# Calculated formation energy, longitudinal speed of sound and Debye temperature of crystals that contain aluminium

For 9 crystals that contain aluminium, the table gives the formation energy, longitudinal speed of sound and Debye temperature, as calculated with PET-OMat-S in UPET.

| crystal | formation energy (eV/atom) | longitudinal speed of sound (km/s) | elastic Debye temperature (K) |
|---|---|---|---|
| AlGa5Sb6 (P31m) | -0.138 | 3.992 | 247.2 |
| Ti2Al5Ag (P2) | -0.156 | 5.633 | 345.3 |
| Al2TeS (P4/mmm) | -0.248 | 4.792 | 303.7 |
| Ti2Al5Ag (Amm2) | -0.295 | 6.624 | 494.7 |
| LiAl3Ni12 (P4/mmm) | -0.315 | 6.050 | 474.1 |
| MnAlCo2 (P4/mmm) | -0.350 | 6.602 | 539.1 |
| Al4CoNi3 (Im-3m) | -0.630 | 6.476 | 493.1 |
| Al2NiPt (P2_1) | -0.845 | 5.359 | 400.5 |
| YSc2AlN4 (Pmmm) | -1.618 | 8.798 | 761.6 |

Range of the Debye temperature: from 247.2 K for AlGa5Sb6 to 761.6 K for YSc2AlN4. Longitudinal speed of sound and Debye temperature mostly rise together: a higher longitudinal speed of sound usually means a higher Debye temperature. Counterexample: Ti2Al5Ag (P2) and Al2NiPt. Longitudinal speed of sound: 5.633 km/s and 5.359 km/s. Debye temperature: 345.3 K and 400.5 K. So Ti2Al5Ag (P2) has the higher longitudinal speed of sound and yet the lower Debye temperature.